Crystals of space group R3m that contain antimony and their density, band gap and lattice parameter a

This table covers density, band gap and lattice parameter a for 13 crystals of space group R3m that contain antimony. The numbers come from calculations. They were run in VASP 6.6.1 with LAK.

```json
[
  {"crystal": "B2SbP", "density (g/cm³)": 4.8, "band gap (eV)": 0.824, "a (Å)": 3.501},
  {"crystal": "InBSbAs", "density (g/cm³)": 5.5, "band gap (eV)": 0.260, "a (Å)": 4.065},
  {"crystal": "Al2SbP", "density (g/cm³)": 3.4, "band gap (eV)": 0.981, "a (Å)": 4.150},
  {"crystal": "InBSb2", "density (g/cm³)": 5.5, "band gap (eV)": 0.000, "a (Å)": 4.233},
  {"crystal": "Al2SbAs", "density (g/cm³)": 3.8, "band gap (eV)": 1.012, "a (Å)": 4.242},
  {"crystal": "In4SbAsP2", "density (g/cm³)": 5.0, "band gap (eV)": 0.000, "a (Å)": 4.393},
  {"crystal": "AlInSbAs", "density (g/cm³)": 4.6, "band gap (eV)": 0.547, "a (Å)": 4.414},
  {"crystal": "In2SbP", "density (g/cm³)": 5.0, "band gap (eV)": 0.000, "a (Å)": 4.472},
  {"crystal": "AlGa2InSb4", "density (g/cm³)": 4.9, "band gap (eV)": 0.000, "a (Å)": 4.510},
  {"crystal": "AlGa3In3Sb7", "density (g/cm³)": 5.0, "band gap (eV)": 0.000, "a (Å)": 4.564},
  {"crystal": "InAlSb2", "density (g/cm³)": 4.7, "band gap (eV)": 0.678, "a (Å)": 4.578},
  {"crystal": "AlIn4Sb5", "density (g/cm³)": 5.0, "band gap (eV)": 0.169, "a (Å)": 4.676},
  {"crystal": "SnPbSbP", "density (g/cm³)": 5.6, "band gap (eV)": 0.000, "a (Å)": 4.898}
]
```

The band gap tends to go against the density. Crystals whose density is higher mostly have a band gap that is smaller. InBSbAs and AlGa2InSb4 break this trend. InBSbAs has the higher density of the two, 5.5 g/cm³ against 4.9 g/cm³. Yet its band gap is larger: 0.260 eV against 0.000 eV. The mean band gap is 0.184 eV for the 9 crystals that contain indium. It is 0.704 eV for the remaining ones.